Debye temperature and minimum optical phonon frequency of crystals of space group Imm2

Each row is one of 10 crystals of space group Imm2, with its calculated Debye temperature and minimum optical phonon frequency. The method was PBEsol, and the program was VASP.

<table>
<tr><th>crystal</th><th>elastic Debye temperature (K)</th><th>min. optical phonon at Γ (cm⁻¹)</th></tr>
<tr><td>Zn3Hg2SeS4</td><td>236.50</td><td>24.4</td></tr>
<tr><td>TaNbC2</td><td>507.15</td><td>123.2</td></tr>
<tr><td>Mg4CdSe4S</td><td>235.63</td><td>43.1</td></tr>
<tr><td>Ga2InN3</td><td>512.53</td><td>125.9</td></tr>
<tr><td>Al3Ga2As3P2</td><td>398.27</td><td>65.2</td></tr>
<tr><td>Si3GeSn2</td><td>349.89</td><td>56.4</td></tr>
<tr><td>TaNbP2</td><td>483.98</td><td>163.5</td></tr>
<tr><td>SrSc2TiO6</td><td>496.07</td><td>104.0</td></tr>
<tr><td>SiC</td><td>976.86</td><td>301.8</td></tr>
<tr><td>Al4BSb5</td><td>299.41</td><td>49.4</td></tr>
</table>

Sort the rows by minimum optical phonon frequency, and the Debye temperature mostly rises along with it. Exceptions exist. Take TaNbP2: its minimum optical phonon frequency, 163.5 cm⁻¹, is higher than that of TaNbC2, 123.2 cm⁻¹. Yet its Debye temperature, 483.98 K, is lower than that of TaNbC2, 507.15 K.